**Table of formation energy, mean nearest-neighbour distance and density for crystals that contain tantalum**

For 11 crystals that contain tantalum, the formation energy, mean nearest-neighbour distance and density were computed with MACE-MPA-0 using MACE, and the results are collected in the following table. The mean atomic mass listed for each crystal is fixed by its formula rather than computed.

| crystal | structure | formation energy (eV/atom) | mean nearest-neighbour distance (Å) | density (g/cm³) | mean atomic mass (u) |
|---|---|---|---|---|---|
| Ta2CN | P3m1 | -0.46 | 2.03 | 12.366 | 96.98 |
| RbLiTa2O6 | Amm2 | -2.75 | 2.03 | 6.931 | 55.03 |
| SrCaTaGaO6 | I-4 | -2.91 | 2.11 | 6.379 | 47.44 |
| TaNb2CN2 | Immm | -0.82 | 2.18 | 10.130 | 67.80 |
| Ba2TaBiO6 | P2_1/c | -2.59 | 2.21 | 7.784 | 76.06 |
| Ta3Nb2N5 | Cm | -1.09 | 2.22 | 12.161 | 79.87 |
| TaNb2C3 | Immm | -0.58 | 2.24 | 9.820 | 67.13 |
| LiTaS3 | R3c | -0.93 | 2.37 | 4.806 | 56.81 |
| TaAlCo4 | F-43m | -0.25 | 2.47 | 10.117 | 73.94 |
| TaCo3Ir3Mo | Amm2 | -0.29 | 2.59 | 15.818 | 128.79 |
| TaNb2Sb | Ama2 | -0.24 | 2.73 | 10.851 | 122.13 |

Of the crystals listed, TaCo3Ir3Mo has the highest density, 15.818 g/cm³, and LiTaS3 has the lowest density, 4.806 g/cm³. The densities roughly follow the mean atomic masses, with the higher densities found mostly among the crystals of higher mean atomic mass. This does not hold for Ba2TaBiO6 compared with TaNb2CN2. With a higher mean atomic mass, 76.06 u versus 67.80 u, Ba2TaBiO6 nonetheless has a lower density, 7.784 g/cm³ versus 10.130 g/cm³. Although the atoms of Ba2TaBiO6 are heavier, it is the less dense of the two, because they take up more room: 16.22 Å³ per atom against 11.11 Å³ for TaNb2CN2. The mean density is 7.031 g/cm³ among the 3 crystals that contain oxygen and 10.759 g/cm³ among those that do not.